Here we look at 14 crystals of space group C2/m that contain oxygen. For each one, the table gives the volume per atom, band gap and density as calculated with r2SCAN using VASP 6.6.1.

| crystal | volume per atom (Å³) | band gap (eV) | density (g/cm³) |
|---|---|---|---|
| Li5NbO5 | 9.618 | 3.58 | 3.259 |
| ScAlO3 | 11.265 | 4.75 | 3.536 |
| Li2AlGaO4 | 8.405 | 5.71 | 4.312 |
| Mg2TiGeO6 | 9.407 | 2.67 | 4.680 |
| NbCuO3 | 13.727 | 1.26 | 4.946 |
| TiRu3O8 | 10.490 | 0.00 | 6.320 |
| Cu7AgO4 | 13.467 | 0.69 | 6.337 |
| HfSi2Ge4SnO16 | 9.650 | 2.95 | 6.452 |
| NaCo2AgO4 | 9.900 | 1.30 | 6.557 |
| Ga3WMo2O12 | 10.631 | 0.00 | 6.742 |
| HfNb3O8 | 11.992 | 0.00 | 6.753 |
| Hf3SnO8 | 12.354 | 3.41 | 8.761 |
| Hf3WO8 | 12.168 | 0.00 | 9.636 |
| Au4PIO4 | 17.138 | 0.00 | 9.784 |

Next, compare band gap and density. In this table, a larger band gap usually goes along with a lower density. Looking closely, Hf3SnO8 and TiRu3O8 do not fit the pattern. The band gap is 3.41 eV for Hf3SnO8 and 0.00 eV for TiRu3O8, while the density is 8.761 g/cm³ for Hf3SnO8 and 6.320 g/cm³ for TiRu3O8, so the density of Hf3SnO8 is higher. A second exception appears when we compare HfSi2Ge4SnO16 with NbCuO3. Of the two, HfSi2Ge4SnO16 has the larger band gap (2.95 eV against 1.26 eV), yet its density is higher than that of NbCuO3 (6.452 g/cm³ against 4.946 g/cm³).